## Calculated Debye temperature, minimum optical phonon frequency, density and volume per atom of crystals of three elements

The following table gives calculated values for the Debye temperature, minimum optical phonon frequency, density and volume per atom of 10 crystals of three elements. All values come from PET-OMAD-S calculations performed in UPET 0.3.1.

| crystal | structure | elastic Debye temperature (K) | min. optical phonon at Γ (cm⁻¹) | density (g/cm³) | volume per atom (Å³) |
|---|---|---|---|---|---|
| In2IBr | Cm | 132 | 21 | 5.56 | 32.6 |
| LiScTe4 | P2_1/c | 189 | 23 | 5.57 | 27.9 |
| Ga2InSb3 | Imm2 | 213 | 41 | 5.63 | 30.4 |
| AlIn3P4 | P3m1 | 315 | 44 | 4.27 | 24.1 |
| W3Mo5N8 | P-6m2 | 602 | 59 | 11.99 | 9.9 |
| AlIn2P3 | Imm2 | 328 | 65 | 4.10 | 23.6 |
| Na2AuSn | F-43m | 183 | 69 | 7.22 | 20.8 |
| GaCu6Sn | Pmm2 | 319 | 90 | 9.16 | 12.9 |
| Sc6As2S | C2/m | 405 | 94 | 4.23 | 19.7 |
| LiNbO3 | R3c | 576 | 156 | 4.67 | 10.5 |

A higher Debye temperature is usually accompanied by a smaller volume per atom in this table. An exception is Ga2InSb3 compared with Na2AuSn. Its Debye temperature is higher: 213 K versus 183 K. Its volume per atom is larger: 30.4 Å³ versus 20.8 Å³. With Debye temperatures of 315 K and 319 K, AlIn3P4 and GaCu6Sn are almost alike in this respect, whereas their volumes per atom, 24.1 Å³ and 12.9 Å³, are clearly apart.